Table of defect formation energy and maximum gap near the Fermi level for potassium vacancies

Calculated with PBE in the unnamed code: defect formation energy and maximum gap near the Fermi level for 7 potassium vacancies.

```
crystal,crystal structure,defect,defect formation energy (eV),max. gap near the Fermi level (eV)
K5Te3,I4/m,"K vacancy (15-fold site), cell of 31 atoms",2.336,0.47
K4ZnAs2,R-3m,"K vacancy (9-fold site), cell of 27 atoms",1.573,0.73
K2GeAs2,Ibam,"K vacancy, cell of 29 atoms",1.784,0.92
K2BaSi4,Ima2,"K vacancy (10-fold site), cell of 27 atoms",1.102,1.23
CsKPdBr4,Pmmm,"K vacancy, cell of 27 atoms",4.128,1.31
KCrO2,C2/m,"K vacancy, cell of 31 atoms",0.277,1.47
KBrO3,R3m,"K vacancy, cell of 44 atoms",5.121,4.13
```

Defect formation energy is highest for the K vacancy in KBrO3 (5.121 eV) and lowest for the K vacancy in KCrO2 (0.277 eV). Defect formation energy and maximum gap near the Fermi level are not clearly related here.